**Crystals of three elements: minimum optical phonon frequency, elastic constant C33 and elastic constant C12 from calculation**

For 9 crystals of three elements, the minimum optical phonon frequency, elastic constant C33 and elastic constant C12 were computed with PET-OMat-S in UPET 0.3.1, and the results appear in the table.

| crystal | min. optical phonon at Γ (cm⁻¹) | C33 (GPa) | C12 (GPa) |
|---|---|---|---|
| MnAuAs (P4/nmm) | 18.72 | 120.12 | 145.14 |
| ZrHfN2 (I4_1/amd) | 118.00 | 501.80 | 116.64 |
| Al2Co3Cu3 (R-3m) | 113.48 | 317.20 | 103.56 |
| Rh2WMo (P4/mmm) | 122.07 | 444.59 | 95.35 |
| Sc2Ta2Al3 (P6/mmm) | 100.26 | 265.37 | 61.45 |
| CrCdS2 (R3m) | 40.26 | 81.99 | 52.20 |
| HfGe2Sn (R3m) | 21.38 | 81.73 | 41.45 |
| Ga4In3P7 (R3m) | 34.77 | 140.73 | 39.61 |
| La6AlPb (P4/mmm) | 37.50 | 54.35 | 30.92 |

The minimum optical phonon frequency and the elastic constant C33 tended to go up together in this table. Not every pair followed this tendency. La6AlPb had the higher minimum optical phonon frequency (37.50 cm⁻¹ against 18.72 cm⁻¹ for MnAuAs), yet its elastic constant C33 was lower: 54.35 GPa against 120.12 GPa. The minimum optical phonon frequency ranged from 18.72 cm⁻¹ for MnAuAs to 122.07 cm⁻¹ for Rh2WMo.